Electron affinity and band gap of films with (10-10) faces

The following table gives calculated electron affinity and band gap for 8 films with (10-10) faces. The calculations used RPBE and were carried out in SIESTA 5.4.2. Keep in mind that the geometries come from an earlier relaxation with PBE.

```
crystal               crystal structure    film  electron affinity (eV)  band gap (eV)
Ca2PbF6(10-10)                    P-3m1  13.9 Å                    1.44           4.88
BN(10-10)                      wurtzite  13.3 Å                    2.48           3.89
GaAs(10-10)                    wurtzite  10.6 Å                    3.66           1.08
Mg3Cd3Te2SeS3(10-10)               P31m  13.0 Å                    3.74           2.04
TlBiTe2(10-10)                     R-3m   6.6 Å                    4.04           0.15
MgCdSe2(10-10)                   P6_3mc  11.2 Å                    4.27           1.39
BP(10-10)                      wurtzite  16.6 Å                    4.30           0.55
InN(10-10)                     wurtzite   9.3 Å                    4.41           0.49
```

Sorting by band gap and by electron affinity gives broadly opposite orders, since crystals with a larger band gap tend to have a smaller electron affinity. BP(10-10) and TlBiTe2(10-10) go against this tendency. The band gap of BP(10-10) (0.55 eV) is larger than that of TlBiTe2(10-10) (0.15 eV), yet its electron affinity (4.30 eV) is larger than the electron affinity of TlBiTe2(10-10) (4.04 eV). The band gap spans a range from 0.15 eV for TlBiTe2(10-10) up to 4.88 eV for Ca2PbF6(10-10).